# Crystals that contain tin: net spin moments per atom

The table lists 11 crystals that contain tin with their net spin moments per atom, calculated with PBE in CP2K. Prior to these calculations, all structures had been relaxed with PBEsol. Mean atomic masses are taken from the formulas, not from the calculations.

```
crystal,mean atomic mass (u),net moment per atom (μB)
Ru2SnPb3O9 (P4/mmm),72,0.00
Sr2VSnS6 (P-3m1),54,0.10
Ba2FeSnO6 (P4/mmm),55,0.37
MnCu2SnS4 (I-42m),54,0.61
Fe2SnPbO6 (R3),53,0.00
Sc2CoSnO6 (P-6m2),36,0.33
SrFe2SnO6 (Fm-3m),41,0.66
Ti3Sn (Fm-3m),66,0.40
CrCuSnS4 (Imma),52,0.20
V3Mn3Sn2 (P-6m2),69,0.50
Co2CuAg3Sn2 (Amm2),93,0.36
```

In this set, the net spin moment per atom and the mean atomic mass appear unrelated.